Elastic constant C12, elastic constant C33 and Young's modulus of crystals of space group R3m

For 8 crystals of space group R3m, the elastic constant C12, elastic constant C33 and Young's modulus were calculated with PET-MAD-S 1.6 using UPET, and the results are collected below.

| crystal | C12 (GPa) | C33 (GPa) | Young's modulus (GPa) |
|---|---|---|---|
| Al4SbAsP2 | 42.0 | 142.4 | 96.2 |
| Si5Ge6Sn3 | 40.9 | 130.0 | 89.4 |
| Mg2Cd2HgTe5 | 29.9 | 59.2 | 27.6 |
| In5Sb3AsP | 32.3 | 90.2 | 56.9 |
| Zn4CdTeSe4 | 34.8 | 106.3 | 63.1 |
| Al4Sb3As | 34.8 | 111.7 | 75.7 |
| In5AsP4 | 43.8 | 116.1 | 74.3 |
| AlIn6P7 | 45.8 | 126.6 | 82.4 |

The Young's modulus mostly rises along with the elastic constant C33. It does not hold for In5AsP4 and Al4Sb3As. Here the crystal with the higher elastic constant C33, In5AsP4 (116.1 GPa against 111.7 GPa), is also the one whose Young's modulus is lower (74.3 GPa against 75.7 GPa). Splitting the table helps here: 3 crystals contain aluminium, with a mean Young's modulus of 84.8 GPa, against 62.3 GPa for the others. Al4SbAsP2 has the highest Young's modulus in the table, at 96.2 GPa, and Mg2Cd2HgTe5 the lowest, at 27.6 GPa.